Crystals of space group Pm-3m that contain oxygen: calculated maximum zone-centre phonon frequency without LO shift and lattice parameter a

The table below lists the maximum zone-centre phonon frequency without LO shift and lattice parameter a of 15 crystals of space group Pm-3m that contain oxygen, all calculated with PBEsol in the unnamed code.

\begin{tabular}{lrr}
\hline
crystal & max. phonon at Γ, no LO shift (cm⁻¹) & a (Å) \\
\hline
Ba3MgO & 138.4 & 5.4973 \\
Sr3MgO & 194.1 & 5.2382 \\
Sr3ZnO & 224.8 & 5.0995 \\
SnPb3O & 93.5 & 4.9992 \\
La3GaO & 384.3 & 4.9407 \\
Ca3MgO & 254.1 & 4.9169 \\
Y4O & 273.1 & 4.8795 \\
SrCd3O4 & 437.8 & 4.8007 \\
Ca3ZnO & 276.9 & 4.7647 \\
Ca3GaO & 297.2 & 4.7380 \\
Cd3HgO4 & 361.7 & 4.7294 \\
Lu4O & 293.7 & 4.7206 \\
CaCd3O4 & 388.3 & 4.7057 \\
Sc3CuO & 516.2 & 4.2836 \\
NbO & 508.2 & 4.1911 \\
\hline
\end{tabular}

In this set, the lattice parameter a was largest for Ba3MgO, with 5.4973 Å, and smallest for NbO, with 4.1911 Å. The lattice parameter a and the maximum zone-centre phonon frequency without LO shift mostly ran in opposite directions: crystals with a larger lattice parameter a generally showed a lower maximum zone-centre phonon frequency without LO shift. La3GaO did not follow this tendency. Its lattice parameter a was larger than that of Ca3ZnO (4.9407 Å against 4.7647 Å), yet its maximum zone-centre phonon frequency without LO shift was higher, at 384.3 cm⁻¹ against 276.9 cm⁻¹. Likewise, Lu4O had a maximum zone-centre phonon frequency without LO shift of 293.7 cm⁻¹ while SrCd3O4 had one of 437.8 cm⁻¹, which was higher, even though SrCd3O4 had the larger lattice parameter a (4.8007 Å against 4.7206 Å). We compared the 3 crystals that contain magnesium with the rest: their mean lattice parameter a was 5.2175 Å, compared with 4.7377 Å for the others.